**Density and volume per atom of crystals of four elements**

Below are 14 crystals of four elements. The density and volume per atom in the table come from MACE-MPA-0+D3(BJ) calculations run in MACE. The mean atomic mass follows from the formula alone and was not computed. These results do not establish that all the crystals can be made, and some of them have only been described on paper.

| crystal | density (g/cm³) | mean atomic mass (u) | volume per atom (Å³) |
|---|---|---|---|
| Ga3InB4O12 (R32) | 4.8 | 27.96 | 9.607 |
| Li2TaSbO6 (R-3) | 6.4 | 41.26 | 10.644 |
| MgAl2SnO6 (P-3m1) | 4.4 | 29.30 | 11.148 |
| SrCaTi2O6 (Cmmm) | 4.5 | 31.94 | 11.668 |
| LaScTa2O8 (C2) | 7.5 | 56.15 | 12.473 |
| MgZn2CdO4 (P3m1) | 5.3 | 41.43 | 13.098 |
| NaAg3C2O6 (P-3m1) | 4.8 | 38.88 | 13.563 |
| ZrTiNi2Ge2 (P-4m2) | 7.1 | 66.96 | 15.557 |
| Mg2ZnCdS4 (C2/m) | 4.2 | 44.33 | 17.458 |
| Rb2KCrF6 (Fm-3m) | 3.5 | 37.60 | 18.003 |
| HfTiN2Cl2 (P2_1/m) | 5.0 | 54.21 | 18.048 |
| PtSnSe2S2 (Pm) | 6.8 | 89.31 | 21.800 |
| CuAuICl (Pmm2) | 6.8 | 105.72 | 25.992 |
| K2PtI2Br2 (Cmmm) | 4.5 | 98.13 | 36.344 |

K2PtI2Br2 has the largest volume per atom in the table at 36.344 Å³, and Ga3InB4O12 the smallest volume per atom at 9.607 Å³. There is a tendency for the mean atomic mass to be higher where the volume per atom is larger.

Rb2KCrF6 has a larger volume per atom than LaScTa2O8 (18.003 Å³ vs. 12.473 Å³), yet the mean atomic mass of Rb2KCrF6 is lower: 37.60 u vs. 56.15 u. Split the table into the 7 crystals that contain oxygen and the others: the mean volume per atom is 11.743 Å³ for the first group and 21.886 Å³ for the second.